### Table of defect formation energy and maximum atomic spin moment for point defects in crystals that contain zinc

The defect formation energy and maximum atomic spin moment given below were computed for 12 point defects in crystals that contain zinc at the r2SCAN level, with VASP 6.6.1 used for all runs.

| crystal | crystal structure | defect | defect formation energy (eV) | max. spin moment of an atom (μB) |
|---|---|---|---|---|
| Zn2Co3O8 | P6_3mc | Co vacancy, cell of 25 atoms | 7.2 | 0.97 |
| MgZnSiO4 | Imma | Si vacancy, cell of 27 atoms | 12.4 | 0.42 |
| Mg3Zn5S8 | Pm | Mg vacancy (site 3 of 3), cell of 31 atoms | 6.0 | 0.39 |
| MgZnO2 | Cm | Mg vacancy (site 1 of 2), cell of 35 atoms | 8.8 | 0.35 |
| Mg2Zn2CdO5 | Cm | Mg vacancy (site 2 of 2), cell of 29 atoms | 8.9 | 0.32 |
| Mg2ZnCdO4 | Cm | Zn vacancy (site 1 of 2), cell of 31 atoms | 5.1 | 0.31 |
| ZnAl2Se4 | I-4 | Al vacancy (site 1 of 2), cell of 34 atoms | 4.4 | 0.29 |
| MgZn5Te3S3 | P3m1 | Zn-on-Te antisite (site 3 of 3), cell of 36 atoms | 3.7 | 0.23 |
| ZnSiO3 | R32 | Zn vacancy, cell of 39 atoms | 5.0 | 0.23 |
| Mg2Zn4Te5Se | P3m1 | Zn-on-Te antisite (site 5 of 5), cell of 36 atoms | 4.1 | 0.20 |
| ZnN6 | C2 | Ag interstitial, cell of 29 atoms | 2.8 | 0.18 |
| K4ZnP2 | R-3m | Zn-on-P antisite, cell of 28 atoms | 3.2 | 0.07 |

A higher defect formation energy mostly goes together with a larger maximum atomic spin moment in this table. An exception is found for the Mg vacancy in Mg2Zn2CdO5 and the Co vacancy in Zn2Co3O8: the Mg vacancy in Mg2Zn2CdO5 has the higher defect formation energy of the two (8.9 eV against 7.2 eV), yet its maximum atomic spin moment is smaller (0.32 μB against 0.97 μB). Of all entries, the Co vacancy in Zn2Co3O8 has the largest maximum atomic spin moment, at 0.97 μB, while the Zn-on-P antisite in K4ZnP2 has the smallest maximum atomic spin moment, at 0.07 μB. The defect energies refer to neutral defects, with atoms exchanged with the pure elements.